We calculated density of states near the Fermi level and maximum atomic spin moment for 8 crystals of two elements. The method was LDA, and the program was Quantum ESPRESSO 7.5. Structure relaxation was done separately, with r2SCAN.

```
crystal  structure  DOS within 0.2 eV of the Fermi level (states/eV per atom)  max. spin moment of an atom (μB)
FeO      rock salt                                                       0.67                             3.420
MnCo     CsCl type                                                       1.08                             2.606
CoO      rock salt                                                       1.90                             2.441
LaFe5       P6/mmm                                                       1.19                             2.308
Mn2N         P-31m                                                       0.88                             1.773
Co2Ni           Cm                                                       0.96                             1.700
MnAl2       P4/mmm                                                       0.68                             1.262
TiCo     CsCl type                                                       1.42                             0.000
```

Of all entries, CoO has the highest density of states near the Fermi level (1.90 states/eV per atom). FeO has the lowest (0.67 states/eV per atom). No clear pattern links the density of states near the Fermi level to the maximum atomic spin moment in this set. The 4 crystals that contain cobalt have a mean density of states near the Fermi level of 1.34 states/eV per atom. The others average 0.85 states/eV per atom.